**The Poisson's ratio and lattice parameter c of crystals of space group P-6m2 that contain hydrogen**

For 6 crystals of space group P-6m2 that contain hydrogen, the table shows the Poisson's ratio and lattice parameter c. These were obtained from PBEsol calculations in VASP 6.6.1. The mean atomic mass in the table was not calculated. It is taken from the formula.

| crystal | Poisson's ratio | mean atomic mass (u) | c (Å) |
|---|---|---|---|
| BaScGeH | 0.261 | 64 | 4.590 |
| SrScGeH | 0.263 | 52 | 4.439 |
| CaScGeH | 0.304 | 40 | 4.247 |
| CaScSiH | 0.306 | 29 | 4.230 |
| VSnH | 0.277 | 57 | 4.070 |
| CdAgHCO3 | 0.433 | 40 | 3.656 |

As a tendency, the Poisson's ratio is lower in crystals whose mean atomic mass is higher. This does not hold for every pair. VSnH and SrScGeH go against this tendency. The mean atomic mass of VSnH is higher, 57 u against 52 u. Yet its Poisson's ratio is higher, 0.277 against 0.263. The Poisson's ratio ranges from 0.261 for BaScGeH to 0.433 for CdAgHCO3. The 3 crystals that contain germanium have a mean Poisson's ratio of 0.276. For the others, the mean is 0.339. Along CaScGeH 0.304, SrScGeH 0.263, BaScGeH 0.261, one element is replaced by the next one down its group. Each step lowers the Poisson's ratio.